Here are 14 crystals that contain zinc, each with its linear thermal expansion coefficient at 300 K, effective electron mass and shear modulus as calculated with PBEsol in VASP.

| crystal | linear thermal expansion at 300 K (×10⁻⁶/K) | electron mass (mₑ) | shear modulus (GPa) |
|---|---|---|---|
| Mg3ZnSe4 (Cm) | 4.28 | 0.2 | 16.6 |
| ZnCdTe2 (P3m1) | 6.46 | 0.1 | 17.5 |
| ZnCdTe2 (P-4m2) | 6.97 | 0.1 | 18.1 |
| MgZn3Te4 (P-43m) | 6.91 | 0.1 | 19.2 |
| MgZnSe2 (Cm) | 4.95 | 0.1 | 19.3 |
| ZnAl2Te4 (I-4) | 8.15 | 0.3 | 20.9 |
| ZnTe (wurtzite) | 7.96 | 0.1 | 23.7 |
| Zn4Te3Se (P-4m2) | 8.14 | 0.1 | 24.8 |
| Zn2TeSe (P-4m2) | 7.82 | 0.1 | 25.2 |
| Zn2TeSe (R3m) | 8.37 | 0.1 | 25.7 |
| ZnCu2SiSe4 (I-42m) | 7.59 | 0.1 | 30.0 |
| MgZnF4 (I4_1md) | 8.81 | 0.5 | 42.2 |
| MgZnO2 (Cm) | 4.14 | 0.3 | 42.8 |
| ZnSiAs2 (I-42d) | 5.47 | 0.3 | 44.3 |

Of all entries, MgZnF4 has the largest linear thermal expansion coefficient at 300 K (8.81 ×10⁻⁶/K) and MgZnO2 the smallest linear thermal expansion coefficient at 300 K (4.14 ×10⁻⁶/K). There is no obvious link between the linear thermal expansion coefficient at 300 K and the shear modulus here. Averaged over the 8 crystals that contain tellurium, the linear thermal expansion coefficient at 300 K is 7.60 ×10⁻⁶/K. For the others it is 5.87 ×10⁻⁶/K.